The table lists the density of states near the Fermi level and maximum atomic spin moment of 20 crystals that contain iron. All values come from calculations with revPBE in FLEUR MaX-R8.1. The crystal structures come from an earlier relaxation with a different method, PBEsol.

```
crystal               DOS within 0.2 eV of the Fermi level (states/eV per atom)  max. spin moment of an atom (μB)
FeCoNi2 (Pmmm)                                                             0.80                             2.670
FePt (P4/mmm)                                                              0.62                             2.928
Fe2CoNi (I-4m2)                                                            0.81                             2.598
Fe2Ni (antifluorite)                                                       1.08                             2.777
FeCoPd2 (Pmmm)                                                             0.93                             2.996
FeNi (P4/mmm)                                                              0.61                             2.603
Fe2Ni5 (C2/m)                                                              1.04                             2.674
Fe2CoPd (P4/mmm)                                                           0.69                             2.861
FeCoCuPd (Pmmm)                                                            0.78                             2.978
AlFe2Co (P4/mmm)                                                           0.90                             2.031
FeNiPdPt (Pmmm)                                                            0.82                             3.196
FeCoPt2 (Pmmm)                                                             0.95                             2.974
FePtB2 (I-4m2)                                                             0.58                             0.856
MnFeNiPt (Pmmm)                                                            1.11                             2.761
FeCoNiPt (Pmmm)                                                            0.66                             2.928
FeCu (R-3m)                                                                0.86                             2.306
FeB (Pnma)                                                                 0.77                             1.230
Fe3SbO6 (R3)                                                               0.74                             3.506
MnFeCoPd (Pmmm)                                                            1.54                             2.561
FePd (R-3m)                                                                0.82                             2.916
```

The table reveals no clear link between the density of states near the Fermi level and the maximum atomic spin moment. FeCoCuPd and FeB have nearly the same density of states near the Fermi level (0.78 states/eV per atom and 0.77 states/eV per atom) but clearly different maximum atomic spin moments (2.978 μB and 1.230 μB). The density of states near the Fermi level ranges from 0.58 states/eV per atom for FePtB2 to 1.54 states/eV per atom for MnFeCoPd.